Band gap and effective hole mass in a set of crystals of space group Cm

This table gathers calculated band gap and effective hole mass for 7 crystals of space group Cm. The calculations were done in VASP with rev-vdW-DF2.

| crystal | band gap (eV) | hole mass (mₑ) |
|---|---|---|
| Ge4Te2SeS | 0.41 | 0.314 |
| MgGeO2 | 1.43 | 1.810 |
| WMoTe4 | 0.81 | 1.518 |
| Sc6Sn3Te11Se | 0.32 | 0.502 |
| Mo4Te5Se3 | 0.52 | 1.763 |
| CaSn3O4 | 1.06 | 1.162 |
| Sn3Bi6Te11Se | 0.38 | 0.097 |

The band gap spans from 0.32 eV for Sc6Sn3Te11Se to 1.43 eV for MgGeO2. As a rule of thumb for this table, the effective hole mass is larger in crystals whose band gap is larger. CaSn3O4 and Mo4Te5Se3 go against this. Although CaSn3O4 has the larger band gap of the two, 1.06 eV against 0.52 eV, its effective hole mass is smaller, 1.162 mₑ against 1.763 mₑ.